## Crystals that contain germanium and their shear modulus and longitudinal speed of sound

Here are 12 crystals that contain germanium. The columns show shear modulus and longitudinal speed of sound. These are calculated values. The method is MACE-MPA-0+D3(BJ), and the program is MACE.

| crystal | structure | shear modulus (GPa) | longitudinal speed of sound (km/s) |
|---|---|---|---|
| Ge2SnN4 | P2_1/m | 47 | 6.5 |
| Ge2SnS5O | P1 | 15 | 3.7 |
| ZrTiNi2Ge2 | P-4m2 | 76 | 6.0 |
| GeC2O6 | C2 | 72 | 7.5 |
| Na2GeS3 | Cmc2_1 | 11 | 4.5 |
| HfMnIrGe | F-43m | 31 | 4.1 |
| HfGe5N4O6 | Cm | 69 | 6.3 |
| HfGeN2O | Cm | 44 | 4.7 |
| HfIn2GeO7 | Cm | 38 | 5.1 |
| Hg2GeSnAsP3 | P1 | 18 | 3.8 |
| Ca2SiGeN4 | I-4 | 62 | 7.4 |
| Ti4Ni4SiGe3 | P-43m | 72 | 6.2 |

- The top value of the longitudinal speed of sound belongs to GeC2O6: 7.5 km/s. The bottom value belongs to Ge2SnS5O: 3.7 km/s.
- Compare the shear modulus with the longitudinal speed of sound. Crystals with a higher shear modulus mostly have a higher longitudinal speed of sound too. This is a tendency, not a rule.
- Not every pair fits. ZrTiNi2Ge2 has the higher shear modulus, 76 GPa compared with 62 GPa for Ca2SiGeN4. Its longitudinal speed of sound, 6.0 km/s, is lower than the 7.4 km/s of Ca2SiGeN4.